**Calculated formation energy, volume per atom and density of states near the Fermi level for crystals of space group P4/mmm**

The table lists formation energy, volume per atom and density of states near the Fermi level for 8 crystals of space group P4/mmm, calculated with WC in GPAW 26.7.0.

| crystal | formation energy (eV/atom) | volume per atom (Å³) | DOS within 0.2 eV of the Fermi level (states/eV per atom) |
|---|---|---|---|
| Ti2AlW | -0.29 | 15.8 | 0.61 |
| HfTaB2 | -0.56 | 12.8 | 0.32 |
| CrFe3 | 0.06 | 11.1 | 1.04 |
| CuAg | 0.09 | 14.2 | 0.28 |
| Al2PtIr | -0.93 | 14.0 | 0.24 |
| Al3CuRu2 | -0.56 | 13.2 | 0.38 |
| Zr2TiAl | -0.20 | 19.3 | 1.05 |
| Co2RuMo | -0.03 | 12.2 | 0.86 |

Zr2TiAl has the largest volume per atom (19.3 Å³), CrFe3 the smallest volume per atom (11.1 Å³). Formation energy and volume per atom show no clear relation in this table. Averaged over the 4 crystals that contain aluminium, the volume per atom is 15.6 Å³. Over the others it is 12.6 Å³.